Calculated values (PBE, VASP) of the band gap and density are tabulated for 10 crystals that contain oxygen.

| crystal | structure | band gap (eV) | density (g/cm³) |
|---|---|---|---|
| YHO2 | Pmn2_1 | 4.83 | 4.3 |
| VCrO3 | R-3 | 0.00 | 5.1 |
| TlCuC2O6 | R-3 | 0.00 | 5.5 |
| WO3 | P1 | 2.72 | 5.9 |
| MoO2 | P4_2/mnm | 0.00 | 6.1 |
| LaSbO4 | Cmc2_1 | 2.03 | 6.4 |
| HfTi2NbO8 | P-4m2 | 0.00 | 6.5 |
| Ti2SnPbO6 | P4/mmm | 1.29 | 6.9 |
| LuScTa2O8 | P2 | 4.10 | 8.0 |
| SrHf2PbO6 | P4/mmm | 3.13 | 8.7 |

The density does not follow the band gap in any clear way here. Density: maximum for SrHf2PbO6 (8.7 g/cm³), minimum for YHO2 (4.3 g/cm³).

It should be kept in mind that PBE usually gives band gaps smaller than those measured. These results do not establish that every crystal listed can be made. Some have been described only on paper.